Here, 20 crystals of space group I-42m are listed with their minimum optical phonon frequency and maximum zone-centre phonon frequency without LO shift. Each value was computed with PBEsol in VASP.

```
crystal     min. optical phonon at Γ (cm⁻¹)  max. phonon at Γ, no LO shift (cm⁻¹)
NaLaHf2O6                              -116                                 825.9
HfTi3O8                                 -88                                 788.7
Zr2HfTiSe8                              -27                                 281.1
Au2HgSiTe4                               17                                 323.6
Tl2HgSiTe4                               20                                 324.0
AlAgHg2Se4                               22                                 336.2
Mg2AlAuTe4                               28                                 302.8
CaAg2GeO4                                29                                 706.6
NbCu3Te4                                 41                                 241.2
ZnAg2SnS4                                45                                 328.9
Zn2GaCuTe4                               54                                 200.7
Mg2GaCuSe4                               61                                 302.4
Ga4Sb2AsP                                64                                 322.4
LiMg2AlSe4                               72                                 357.2
Al4Sb2AsP                                80                                 377.8
KMg2InS4                                 83                                 334.5
MgZn3S4                                  91                                 366.6
Al2GaInP4                                95                                 422.5
GaCu2BS4                                 97                                 648.1
Al4As3N                                 109                                 573.5
```

Among these crystals, the maximum zone-centre phonon frequency without LO shift is highest for NaLaHf2O6, with 825.9 cm⁻¹. It is lowest for Zn2GaCuTe4, with 200.7 cm⁻¹. In this table, the minimum optical phonon frequency and the maximum zone-centre phonon frequency without LO shift are not clearly related. We wrote imaginary phonon frequencies as negative numbers in the table. Any negative value therefore shows an instability. The structure is then not stable in this form.